### Crystals that contain caesium: calculated band gap and formation energy

The following table gathers calculated values of the band gap and formation energy for 11 crystals that contain caesium. All of them come from PBEsol calculations carried out in GPAW 26.7.0.

```
crystal                band gap (eV)  formation energy (eV/atom)
Cs2WCl6 (Fm-3m)                0.000                       −1.45
Cs4LiFeBr8 (P4/mmm)            0.000                       −1.42
Cs2Sn2Br3Cl3 (P-4m2)           0.334                       −1.43
Cs6Y2ScAs3Se3 (P-62m)          0.000                       −0.65
Cs4SnPb3I12 (Im-3m)            0.842                       −1.16
CsLaTi2O6 (P4/mmm)             1.644                       −3.01
Cs4SnTe2S2 (Cmm2)              1.535                       −0.90
Cs4TiSnCl12 (P4/mmm)           2.315                       −1.78
CsPbBrCl2 (Pmn2_1)             2.963                       −1.52
Cs2Mg2I3BrCl2 (Pm)             3.703                       −1.72
Cs2Sr2Br3Cl3 (P-4m2)           4.502                       −2.23
```

On the whole, the formation energy is lower in crystals whose band gap is larger, although not in every case. Compare Cs4SnTe2S2 with Cs2WCl6. Although Cs4SnTe2S2 has the larger band gap (1.535 eV versus 0.000 eV), its formation energy of −0.90 eV/atom is higher than that of Cs2WCl6, which is −1.45 eV/atom. The pair of Cs2Mg2I3BrCl2 and CsLaTi2O6 also runs against the trend. The band gap of Cs2Mg2I3BrCl2 is larger, at 3.703 eV compared with 1.644 eV for CsLaTi2O6, but its formation energy of −1.72 eV/atom is higher than the −3.01 eV/atom found for CsLaTi2O6. In this set, no crystal exceeds Cs6Y2ScAs3Se3 in formation energy (−0.65 eV/atom), and none falls below CsLaTi2O6 (−3.01 eV/atom).